### Table of calculated density and Grüneisen parameter for crystals that contain boron

The table lists the calculated density and Grüneisen parameter of 14 crystals that contain boron. All values were obtained with PET-OMAD-S in UPET 0.3.1.

```
crystal  structure  density (g/cm³)  Grüneisen parameter at 300 K
Ta2NbB6       R-3m             10.6                          2.05
Ta2VB6        R-3m             10.2                          1.69
Ti2AlB6       R-3m              4.1                          1.52
TiMo2B6       R-3m              6.6                          1.49
ScTi2B6       R-3m              4.3                          1.19
B2PN          P3m1              3.2                          1.07
B4PN3           Cm              3.3                          1.01
B2PN            Cm              3.2                          1.01
Ga3BAs4      P-43m              5.4                          0.97
AlB3N4          Cm              3.4                          0.80
AlBSbN         R3m              5.0                          0.79
GaBP2        P-4m2              3.8                          0.77
B3Sb2As       Imm2              6.0                          0.76
B3SbAs2       Imm2              5.6                          0.74
```

When the crystals are compared by density, no consistent trend in the Grüneisen parameter is observed. The 3 crystals that contain antimony have a mean Grüneisen parameter of 0.76, whereas the mean for the remaining crystals is 1.23.